### Crystals that contain tin: maximum zone-centre phonon frequency without LO shift, bulk modulus and shear modulus

Below are 7 crystals that contain tin. For each, the maximum zone-centre phonon frequency without LO shift, bulk modulus and shear modulus are given. The values come from LDA calculations in CP2K.

| crystal | structure | max. phonon at Γ, no LO shift (cm⁻¹) | bulk modulus (GPa) | shear modulus (GPa) |
|---|---|---|---|---|
| GeSn2Se6 | P-31m | 262.0 | 38 | 20.6 |
| Cd2Sn2AsP3 | C2 | 337.6 | 66 | 31.9 |
| SnAs | rock salt | 86.6 | 76 | 42.4 |
| Si7Sn | Pm | 505.0 | 87 | 57.0 |
| Si7Sn | Pmm2 | 506.6 | 88 | 58.7 |
| Sc3SnB | Pm-3m | 483.2 | 93 | 76.6 |
| Sn3N4 | P6_3/m | 781.4 | 130 | 43.8 |

As a rule, the maximum zone-centre phonon frequency without LO shift is higher where the bulk modulus is higher. The rule is not strict. Not every pair fits. For SnAs the bulk modulus is 76 GPa and the maximum zone-centre phonon frequency without LO shift is 86.6 cm⁻¹. For GeSn2Se6 they are 38 GPa and 262.0 cm⁻¹. The maximum zone-centre phonon frequency without LO shift of SnAs is lower, although its bulk modulus is higher. The highest maximum zone-centre phonon frequency without LO shift belongs to Sn3N4, at 781.4 cm⁻¹. The lowest maximum zone-centre phonon frequency without LO shift belongs to SnAs, at 86.6 cm⁻¹.